**Films with (100) faces that contain oxygen: electron affinity, ionisation energy and minimum direct gap**

Calculated values of electron affinity, ionisation energy and minimum direct gap are given for 10 films with (100) faces that contain oxygen. All calculations were carried out in VASP at the LAK level. The geometries are those obtained from an earlier relaxation with PBEsol.

| crystal | crystal structure | film | electron affinity (eV) | ionisation energy (eV) | minimum direct gap (eV) |
|---|---|---|---|---|---|
| SiO2(100) | rutile | 12.6 Å | 3.5 | 9.11 | 5.6 |
| GeO2(100) | rutile | 11.1 Å | 5.9 | 8.93 | 3.0 |
| Al2O3(100) | – | 12 Å, Al at the surface | 2.0 | 7.33 | 5.5 |
| SiGeO4(100) | Pmn2_1 | 8.3 Å | 5.4 | 7.29 | 1.9 |
| HfO2(100) | P4_2/nmc | 3.6 Å | 2.0 | 6.45 | 4.5 |
| ZrO2(100) | P4_2/nmc | 7.2 Å | 2.1 | 6.22 | 4.1 |
| NaNO2(100) | Imm2 | 7.1 Å | 3.0 | 5.91 | 3.1 |
| SrLaGaO4(100) | I4mm | 5.8 Å | 1.7 | 4.52 | 2.9 |
| LaCuSeO(100) | P4/nmm | 4.0 Å | 2.7 | 4.04 | 1.3 |
| RbTlO(100) | P4/nmm | 12.7 Å | 2.9 | 3.65 | 1.2 |

Crystals with a higher ionisation energy tend to have a larger minimum direct gap as well. Against this tendency, the minimum direct gap of GeO2(100) (3.0 eV) is smaller than that of HfO2(100) (4.5 eV), even though the ionisation energy of GeO2(100) (8.93 eV) is higher than that of HfO2(100) (6.45 eV).

Although the ionisation energy is almost equal for Al2O3(100) and SiGeO4(100), at 7.33 eV and 7.29 eV, the minimum direct gap differs markedly: 5.5 eV for Al2O3(100) against 1.9 eV for SiGeO4(100). The ionisation energy ranges from 3.65 eV for RbTlO(100) to 9.11 eV for SiO2(100).